The table lists the Fermi velocity and maximum atomic spin moment of 13 crystals of space group Pmmm, calculated with r2SCAN in VASP 6.6.1. Before these calculations, the structures were relaxed with PBEsol.

```
crystal   mean Fermi velocity (×10⁵ m/s)  max. spin moment of an atom (μB)
CoIr3                               4.44                               1.8
TiTaCoRu                            4.39                               1.6
TaCoAgRu                            4.19                               1.2
CoNiPtRu                            4.18                               2.1
FePd2Pt                             3.93                               3.4
Mn2AlCu                             3.74                               3.3
CoNiPt2                             3.59                               2.2
Co2NiPt                             3.49                               2.0
Co3Ag                               3.46                               1.9
FeNi2Pt                             3.42                               3.1
AlFePtRh                            3.33                               3.3
AlCoNiIr                            3.30                               1.8
AlRhRu                              3.11                               0.0
```

In the table, the largest maximum atomic spin moment belongs to FePd2Pt (3.4 μB) and the smallest maximum atomic spin moment to AlRhRu (0.0 μB). The Fermi velocity does not follow the maximum atomic spin moment in any clear way here. The 3 crystals that contain iron have a mean maximum atomic spin moment of 3.3 μB, the others one of 1.8 μB.